# Crystals that contain tin: band gaps

Using VASP and HSE06, I worked out the band gaps of 10 crystals that contain tin. The results are gathered in the table. I used crystal structures that had already been relaxed with rev-vdW-DF2. The mean atomic mass is not a result of the calculations. I read it off the formula.

```
crystal       structure  band gap (eV)  mean atomic mass (u)
HgSnSb2Te5         P3m1           0.00                133.42
MoSnS4             P3m1           0.00                 57.15
Sn2TeSe          Pmc2_1           0.84                111.00
SnBiSbSe4           R3m           0.41                109.33
CdSnTeS            Amm2           0.00                 97.69
CdGe2SnO5          P3m1           0.00                 50.71
CdGe2SnO4          I4mm           0.72                 55.05
TiSn2Se4S2         P3m1           0.59                 73.92
Hf2PtSn2Se10       P3m1           0.49                105.28
ZrMoSnSe6          P3m1           0.00                 86.63
```

There is no obvious pattern connecting the mean atomic mass with the band gap in this set. Splitting the table in two, I get a mean band gap of 0.47 eV for the 5 crystals that contain selenium and of 0.14 eV for the rest.